We calculated the mean nearest-neighbour distance, lattice parameter b and formation energy of 9 crystals of space group Immm that contain nitrogen. The method was PET-MAD-S 1.6. The program was UPET. The results are collected in the table below.

```
crystal     mean nearest-neighbour distance (Å)  b (Å)  formation energy (eV/atom)
Sc2Ga2InN5                                2.153   4.50                     -0.8968
HfTi2V2N5                                 2.088   4.27                     -1.6456
Hf3CN2                                    2.271   4.56                     -1.7132
Sc2InN3                                   2.243   4.56                     -1.4506
Ti3CN2                                    2.128   4.27                     -1.7159
ZrHf4N5                                   2.251   4.54                     -1.9268
Ti2NbCN2                                  2.148   4.33                     -1.4928
Zr3CN2                                    2.306   4.63                     -1.7287
YSc2Al2N5                                 2.125   4.54                     -1.6440
```

The mean nearest-neighbour distance and the lattice parameter b tend to move together. Where the mean nearest-neighbour distance is larger, the lattice parameter b is usually larger too. A few crystals may not follow this. Be careful with this trend. For Ti2NbCN2, the mean nearest-neighbour distance is 2.148 Å and the lattice parameter b is 4.33 Å. For YSc2Al2N5, the mean nearest-neighbour distance is 2.125 Å and the lattice parameter b is 4.54 Å. Here the larger mean nearest-neighbour distance comes with a lattice parameter b that is smaller. Consider Ti3CN2 4.27 Å, Zr3CN2 4.63 Å, Hf3CN2 4.56 Å. From one crystal to the next, one element moves down its group. The lattice parameter b goes up at some steps and down at others.